Computed density, band gap and lattice parameter a of selected crystals of space group R-3 that contain carbon

This table collects calculated density, band gap and lattice parameter a for 9 crystals of space group R-3 that contain carbon. The calculations were carried out in Quantum ESPRESSO with PBEsol. It is worth bearing in mind that PBEsol usually gives band gaps smaller than those measured.

| crystal | density (g/cm³) | band gap (eV) | a (Å) |
|---|---|---|---|
| C | 3.6 | 3.34 | 6.318 |
| NaAuC2N2 | 4.4 | 1.20 | 6.416 |
| ZnCdC2O6 | 4.8 | 3.24 | 4.797 |
| CaZnC2O6 | 3.5 | 4.04 | 4.812 |
| Na2MgC2O6 | 2.7 | 4.45 | 4.952 |
| MgAg2C2O6 | 5.0 | 1.31 | 4.952 |
| MgCdC2O6 | 4.1 | 3.69 | 4.799 |
| KAlC2O6 | 2.7 | 4.69 | 4.707 |
| CaCdC2O6 | 3.8 | 3.54 | 4.977 |

KAlC2O6 comes out with the largest band gap in the table, 4.69 eV, whilst NaAuC2N2 has the smallest band gap, 1.20 eV. On the whole, crystals with a higher density have a smaller band gap, although the pattern is not perfect. One exception concerns MgCdC2O6 and C. The density is higher for MgCdC2O6 (4.1 g/cm³) than for C (3.6 g/cm³), while the band gap of MgCdC2O6, at 3.69 eV, is larger than that of C, at 3.34 eV.